Calculated volume per atom, density of states near the Fermi level and density of crystals of two elements

Calculations with MS2 in GPAW 26.7.0 were carried out for 11 crystals of two elements, and the resulting volume per atom, density of states near the Fermi level and density are tabulated below.

\begin{tabular}{lrrrr}
\hline
crystal & structure & volume per atom (Å³) & DOS within 0.2 eV of the Fermi level (states/eV per atom) & density (g/cm³) \\
\hline
AgSe & zinc blende & 25.3 & 0.9 & 6.13 \\
ZnPt3 & Cu3Au type & 14.4 & 0.8 & 18.72 \\
NbS & NiAs type & 15.5 & 0.6 & 6.71 \\
MnNi3 & Cu3Au type & 11.0 & 0.5 & 8.71 \\
AlAs & rock salt & 18.0 & 0.4 & 4.69 \\
Al4Ni & C2/m & 14.6 & 0.3 & 3.79 \\
Li3Au & Fm-3m & 15.2 & 0.3 & 5.94 \\
ScSb & rock salt & 24.9 & 0.2 & 5.55 \\
TiC & rock salt & 10.1 & 0.1 & 4.91 \\
Mg2Pb & antifluorite & 26.6 & 0.1 & 5.32 \\
MgH2 & fluorite & 8.7 & 0.1 & 1.67 \\
\hline
\end{tabular}

The density and the density of states near the Fermi level are seen to rise together in most cases, so that crystals with a higher density tend to show a higher density of states near the Fermi level. If ScSb is compared with AlAs, the tendency is seen to be reversed. The density of ScSb (5.55 g/cm³) is higher than that of AlAs (4.69 g/cm³), whereas its density of states near the Fermi level (0.2 states/eV per atom) is lower than that of AlAs (0.4 states/eV per atom). Another case of this kind is found when Mg2Pb is compared with Al4Ni. The higher density belongs to Mg2Pb (5.32 g/cm³ versus 3.79 g/cm³), but a density of states near the Fermi level of 0.1 states/eV per atom is obtained for it, which is lower than the 0.3 states/eV per atom of Al4Ni. The highest density in the table is found for ZnPt3, at 18.72 g/cm³, and the lowest density for MgH2, at 1.67 g/cm³.